# Screening of crystals of space group Pm: density and volume per atom

Calculations with rev-vdW-DF2 in VASP provided the density and volume per atom of 11 crystals of space group Pm, which are presented in the following table. It should be added that the mean atomic mass follows from the formula alone and is not an outcome of the calculations.

| crystal | mean atomic mass (u) | density (g/cm³) | volume per atom (Å³) |
|---|---|---|---|
| InSbSe | 105.18 | 5.22 | 33.428 |
| Ge3PbTe4 | 116.94 | 6.58 | 29.496 |
| Ge3SnTe4 | 105.88 | 6.05 | 29.045 |
| Ge3PbTe2SeS | 98.92 | 6.19 | 26.515 |
| Ge4Te2SeS | 82.09 | 5.37 | 25.395 |
| Zr2TeSeS2 | 75.52 | 4.95 | 25.340 |
| Ge3SnSe4 | 81.56 | 5.55 | 24.409 |
| Ge3SnS4 | 58.10 | 4.42 | 21.834 |
| W2TeSe2S | 114.21 | 8.99 | 21.095 |
| ZrNb2PdSi4 | 61.97 | 6.37 | 16.156 |
| Si3C | 24.07 | 2.66 | 15.049 |

The data suggest a general tendency: where the mean atomic mass is higher, the volume per atom is usually larger too. One departure from the trend concerns W2TeSe2S and Ge4Te2SeS. With 114.21 u against 82.09 u, W2TeSe2S has the higher mean atomic mass, but its volume per atom (21.095 Å³) is smaller than that of Ge4Te2SeS (25.395 Å³). Moving down the group for the element that varies gives Ge3SnS4 21.834 Å³, Ge3SnSe4 24.409 Å³, Ge3SnTe4 29.045 Å³, with an increase in volume per atom at every step. The largest volume per atom in the table belongs to InSbSe, with 33.428 Å³. At the other end of the range lies Si3C, with 15.049 Å³.